### Minimum direct gaps for crystals that contain germanium

The table lists minimum direct gaps for 13 crystals that contain germanium, calculated with optB88-vdW in CP2K 2026.2. The structures used here were relaxed with r2SCAN in advance. Mean atomic masses are fixed by the formulas and need no calculation.

```
crystal,mean atomic mass (u),minimum direct gap (eV)
Ge2SiN4 (Cc),32.77,2.84
Si3Ge (P2_1/m),39.22,0.52
TiSiGeO6 (P2),27.18,4.27
GeSnO4 (P2/c),42.56,1.77
GeSnO4 (P-42_1m),42.56,1.18
GeC3O8 (C2),19.72,4.45
Ge2SiN4 (P2_1/m),32.77,3.10
SiGe (zinc blende),50.36,1.64
Li2MoGeO6 (R-3),27.85,2.61
SiGe (C2/m),50.36,0.59
Si7Ge3 (I-4m2),41.45,0.62
SiGeO4 (I4_1md),27.45,3.33
Si15Ge (Amm2),30.87,0.89
```

A higher mean atomic mass tends to go with a smaller minimum direct gap. Against this tendency, the mean atomic mass of SiGe (zinc blende) exceeds that of Si3Ge (50.36 u against 39.22 u), while its minimum direct gap is larger: 1.64 eV against 0.52 eV. GeSnO4 (P2/c) and Si15Ge are another exception. GeSnO4 (P2/c) has the higher mean atomic mass (42.56 u against 30.87 u), yet its minimum direct gap is larger than that of Si15Ge (1.77 eV against 0.89 eV). The 6 entries that contain oxygen average 2.94 eV in minimum direct gap, against 1.46 eV for all other entries.